We calculate the band gap and density of 8 crystals that contain sulfur with PBEsol+D3(BJ), using the unnamed plane-wave code, and collect the results in the table below. The formula fixes the mean atomic mass, so this column is not a calculated result. We expect the band gaps calculated with PBEsol+D3(BJ) to be smaller than measured values in most cases.

| crystal | band gap (eV) | mean atomic mass (u) | density (g/cm³) |
|---|---|---|---|
| PbS (R3m) | 0.21 | 119.6 | 8.042 |
| WS2 (R3m) | 0.69 | 82.7 | 8.359 |
| HfS2 (CdI2 type) | 0.45 | 80.9 | 6.628 |
| ZrS (rock salt) | 0.00 | 61.6 | 6.137 |
| MoS2 (R3m) | 0.55 | 53.4 | 5.466 |
| MoS2 (R-3m) | 0.00 | 53.4 | 5.582 |
| Na2S (antifluorite) | 2.62 | 26.0 | 1.996 |
| Li2S (antifluorite) | 3.15 | 15.3 | 1.787 |

The density is highest for WS2, at 8.359 g/cm³, and lowest for Li2S, at 1.787 g/cm³. The table shows a tendency for the density to increase with the mean atomic mass. A comparison of PbS and WS2 runs against this tendency. PbS has the higher mean atomic mass of the two (119.6 u against 82.7 u), while its density (8.042 g/cm³) is lower than that of WS2 (8.359 g/cm³). Here the heavier atoms of PbS do not make it denser than WS2. They occupy 24.70 Å³ each against 16.42 Å³, and with density defined as mean atomic mass over volume per atom, this explains why PbS is less dense.